## Computed minimum direct gap, density, formation energy and mean nearest-neighbour distance across crystals that contain magnesium

This table gathers calculated values of minimum direct gap, density, formation energy and mean nearest-neighbour distance for 12 crystals that contain magnesium. The calculations used SCAN+rVV10 and were run in VASP.

```
crystal           minimum direct gap (eV)  density (g/cm³)  formation energy (eV/atom)  mean nearest-neighbour distance (Å)
MgAu2SiSe3S (Cm)                      0.8              6.5                      -0.470                                 2.30
MgCu2SiSe3S (Cm)                      1.5              4.5                      -0.669                                 2.27
MgSn2S3 (Immm)                        0.9              4.4                      -0.800                                 2.70
MgZn3Se4 (P-4m2)                      2.1              4.8                      -0.919                                 2.46
MgCd2S3 (Immm)                        1.2              5.0                      -1.042                                 2.65
Li2MgSiSe3S (Cm)                      3.0              3.1                      -1.176                                 2.30
MgHfN2 (P3m1)                         3.7              7.9                      -1.684                                 2.06
Mg2GeSnO6 (C2/m)                      3.1              5.6                      -2.285                                 1.98
Mg2SiGeO6 (C2/m)                      4.5              4.8                      -2.640                                 1.87
Ba4MgO5 (I4/m)                        2.6              5.9                      -2.733                                 2.40
Mg2TiGeO6 (C2/m)                      2.8              4.7                      -2.797                                 1.94
MgHfO3 (R-3)                          5.6              7.4                      -3.572                                 2.01
```

The minimum direct gap is largest for MgHfO3 (5.6 eV) and smallest for MgAu2SiSe3S (0.8 eV). As a general tendency, the formation energy is lower in crystals whose minimum direct gap is larger.

MgHfN2 and Ba4MgO5 go against this trend: MgHfN2 has the larger minimum direct gap of the two (3.7 eV against 2.6 eV), yet its formation energy is higher (-1.684 eV/atom against -2.733 eV/atom). Likewise, Mg2GeSnO6 combines a larger minimum direct gap than Mg2TiGeO6 (3.1 eV compared with 2.8 eV) with a formation energy that is higher (-2.285 eV/atom compared with -2.797 eV/atom). On average, the minimum direct gap is 1.5 eV for the 5 crystals that contain sulfur and 3.5 eV for the others.